Table of minimum direct gaps for crystals with the wurtzite structure

Calculated values, GLLB-SC in GPAW: minimum direct gaps for 7 crystals with the wurtzite structure, one row per crystal. I used structures relaxed beforehand with r2SCAN. The mean atomic mass is not a result of the calculations. It follows from the formula.

```json
[
  {"crystal": "SiC", "minimum direct gap (eV)": 5.5, "mean atomic mass (u)": 20.05},
  {"crystal": "ZnO", "minimum direct gap (eV)": 2.3, "mean atomic mass (u)": 40.69},
  {"crystal": "ZnS", "minimum direct gap (eV)": 3.7, "mean atomic mass (u)": 48.72},
  {"crystal": "ZnSe", "minimum direct gap (eV)": 2.3, "mean atomic mass (u)": 72.18},
  {"crystal": "CdS", "minimum direct gap (eV)": 2.4, "mean atomic mass (u)": 72.23},
  {"crystal": "InP", "minimum direct gap (eV)": 1.5, "mean atomic mass (u)": 72.90},
  {"crystal": "ZnTe", "minimum direct gap (eV)": 2.0, "mean atomic mass (u)": 96.49}
]
```

As a rough rule, a higher mean atomic mass comes with a smaller minimum direct gap in these crystals. I note CdS as an exception. Against ZnO, it has the higher mean atomic mass (72.23 u against 40.69 u), while its minimum direct gap is larger (2.4 eV against 2.3 eV).